## Computed values of density of states near the Fermi level and outward shift of the neighbours for point defects in crystals that contain antimony

The table lists the density of states near the Fermi level and outward shift of the neighbours of 9 point defects in crystals that contain antimony, calculated with r2SCAN in the unnamed code.

| crystal | crystal structure | defect | DOS within 0.4 eV of the Fermi level (states/eV per atom) | mean outward shift of neighbours (Å) |
|---|---|---|---|---|
| AlInSbN | P3m1 | N vacancy, cell of 35 atoms | 0.209 | -0.85 |
| Ca2AgAuSb4 | P-4m2 | Ca-on-Sb antisite (site 1 of 3), cell of 32 atoms | 0.452 | -0.35 |
| In4SbPN2 | Cm | P vacancy, cell of 31 atoms | 0.129 | -0.29 |
| Zr2Sb | I4/mmm | Zr vacancy (8-fold site), cell of 29 atoms | 0.702 | -0.12 |
| In2Ni9Sb | P4/mmm | In vacancy, cell of 47 atoms | 0.753 | -0.12 |
| ThSbSe | P4/nmm | Sb vacancy, cell of 23 atoms | 0.496 | -0.08 |
| In4AgSbSe8 | R3m | Se vacancy (next to 3 In and 1 Sb), cell of 27 atoms | 0.047 | -0.07 |
| Mg6GaSb | Pmm2 | Mg vacancy (site 4 of 4), cell of 31 atoms | 0.417 | -0.06 |
| Sb3Te2 | R-3m | Te vacancy, cell of 64 atoms | 0.461 | 0.06 |

Of the crystals in the table, the In vacancy in In2Ni9Sb has the highest density of states near the Fermi level, 0.753 states/eV per atom, and the Se vacancy in In4AgSbSe8 the lowest density of states near the Fermi level, 0.047 states/eV per atom. In this table, the outward shift of the neighbours and the density of states near the Fermi level are not related in any clear way. The 4 crystals that contain indium have a mean density of states near the Fermi level of 0.284 states/eV per atom, the others one of 0.506 states/eV per atom.